Lattice parameter a, density, band gap and formation energy of crystals of space group Imm2 that contain arsenic

What follows is a table of 10 crystals of space group Imm2 that contain arsenic together with their lattice parameter a, density, band gap and formation energy, each value calculated with PBE+D3 in CP2K.

\begin{tabular}{lrrrr}
\hline
crystal & a (Å) & density (g/cm³) & band gap (eV) & formation energy (eV/atom) \\
\hline
Al3AsP2 & 3.9240 & 2.827 & 1.489 & -0.582 \\
Ga3AsP2 & 3.9280 & 4.466 & 1.098 & -0.407 \\
Al3Ga2Sb4As & 4.3161 & 4.575 & 0.471 & -0.208 \\
Al3In2Sb4As & 4.4207 & 4.724 & 0.425 & -0.180 \\
Al2Ga3Sb3As2 & 4.2563 & 4.766 & 0.195 & -0.245 \\
In3As2P & 4.3021 & 5.163 & 0.000 & -0.252 \\
GaIn2Sb2As & 4.4591 & 5.443 & 0.000 & -0.164 \\
In3Sb2As & 4.5760 & 5.466 & 0.000 & -0.161 \\
In2B3As5 & 3.6864 & 5.592 & 0.000 & 0.143 \\
In3As2N & 4.0766 & 5.856 & 0.000 & -0.068 \\
\hline
\end{tabular}

For most pairs of crystals in the table, the one whose band gap is larger has the lower density. If the crystals that contain indium are taken separately, their 6 values of band gap average 0.071 eV, whereas the others average 0.813 eV.

The band gaps obtained here with PBE+D3 are usually below those found by measurement. Whether every crystal listed here can actually be made is not something these calculations reveal, and some are known only as hypothetical structures.